This table contains 12 crystals that contain titanium. Their densities of states near the Fermi level were computed with PBE in Quantum ESPRESSO 7.5. The mean atomic mass listed in the table is obtained from the formula alone.

```
crystal             mean atomic mass (u)  DOS within 0.2 eV of the Fermi level (states/eV per atom)
LiTi2GaO6 (P4/mmm)                  26.8                                                       0.32
ScTiO3 (R-3c)                       28.2                                                       0.42
Sr2TiNbO6 (P4/mmm)                  41.2                                                       0.20
TiMo3CN3 (P3m1)                     48.7                                                       0.59
ZrTi2TaVN5 (Imm2)                   48.9                                                       0.51
Hf2Ti3C2N3 (R3m)                    56.7                                                       0.28
TiNiGe (P4/nmm)                     59.7                                                       0.50
Ti2TaNbSi4 (Pmmm)                   60.2                                                       0.54
TiPtN2 (R-3m)                       67.7                                                       0.63
HfTiSi2 (Pmmn)                      70.6                                                       0.46
HfTiIn2Si2 (P-3m1)                  85.4                                                       0.79
Ti2Cu3RuW2 (I4mm)                   94.4                                                       0.79
```

The mean density of states near the Fermi level is 0.31 states/eV per atom among the 3 crystals that contain oxygen and 0.57 states/eV per atom among the others. Crystals with a higher density of states near the Fermi level tend to have a higher mean atomic mass as well. The tendency is not followed by TiMo3CN3 and HfTiSi2. Although the density of states near the Fermi level of TiMo3CN3 is higher (0.59 states/eV per atom against 0.46 states/eV per atom), its mean atomic mass is lower than that of HfTiSi2 (48.7 u against 70.6 u). Whether each of these crystals can actually be made is not established by such calculations. Some of them are known only on paper.